Calculated formation energy, lattice parameter a, band gap and density for crystals of space group I-43d

This section reports calculated formation energy, lattice parameter a, band gap and density for 6 crystals of space group I-43d. All values come from SCAN calculations carried out in VASP 6.6.1.

```json
[
  {"crystal": "Zr3P4", "formation energy (eV/atom)": -1.220, "a (Å)": 7.8741, "band gap (eV)": 0.0, "density (g/cm³)": 5.41},
  {"crystal": "Zr3As4", "formation energy (eV/atom)": -1.049, "a (Å)": 8.1340, "band gap (eV)": 0.0, "density (g/cm³)": 7.08},
  {"crystal": "Sn3N4", "formation energy (eV/atom)": 0.251, "a (Å)": 7.4707, "band gap (eV)": 0.5, "density (g/cm³)": 6.57},
  {"crystal": "Hf3N4", "formation energy (eV/atom)": -1.760, "a (Å)": 7.4964, "band gap (eV)": 2.2, "density (g/cm³)": 9.33},
  {"crystal": "Ge3N4", "formation energy (eV/atom)": -0.121, "a (Å)": 6.8038, "band gap (eV)": 2.2, "density (g/cm³)": 5.78},
  {"crystal": "Si3N4", "formation energy (eV/atom)": -1.246, "a (Å)": 6.4326, "band gap (eV)": 4.7, "density (g/cm³)": 3.50}
]
```

On balance, a larger lattice parameter a goes with a smaller band gap in this set. Hf3N4 and Sn3N4 illustrate an exception: the lattice parameter a of Hf3N4 (7.4964 Å) is larger than that of Sn3N4 (7.4707 Å), but the band gap of Hf3N4 (2.2 eV) is larger than that of Sn3N4 (0.5 eV). In the series Si3N4 6.4326 Å, Ge3N4 6.8038 Å, Sn3N4 7.4707 Å, where one element is swapped for the next one down its group, every step brings a rise in the lattice parameter a.